**Table of band gaps, crystals that contain platinum**

Below are band gaps of 7 crystals that contain platinum. The values come from PBE0@PBE calculations run in GPAW 26.7.0. Geometry came from a prior PBEsol relaxation. Unlike the other columns, mean atomic mass is fixed by the formula.

```
crystal,structure,band gap (eV),mean atomic mass (u)
Rb2PtCl4,P4/mmm,4.3,72.55
InAgPt3O8,R3m,3.2,71.99
AlAgPt3O8,R3m,3.5,65.24
Cs2Pt3Se2S2,Fmm2,3.1,119.24
PtS,P4_2/mmc,2.3,113.57
CsRbPt3S4,Fmm2,3.3,103.54
Cs2PtBr6,Fm-3m,3.1,104.48
```

Of all entries, Rb2PtCl4 shows the largest band gap (4.3 eV) and PtS the smallest (2.3 eV). In most pairs of crystals, the one with the higher mean atomic mass has the smaller band gap. An exception: Rb2PtCl4 has a higher mean atomic mass than InAgPt3O8 (72.55 u, 71.99 u), while its band gap of 4.3 eV is larger than the 3.2 eV of InAgPt3O8. Rb2PtCl4 (72.55 u) and InAgPt3O8 (71.99 u) are close in mean atomic mass, yet their band gap is 4.3 eV and 3.2 eV. Averaged over the 3 crystals that contain sulfur, band gap is 2.9 eV. Over the remaining crystals it is 3.5 eV.

These calculations do not show whether every one of these crystals can be made. Some exist only on paper.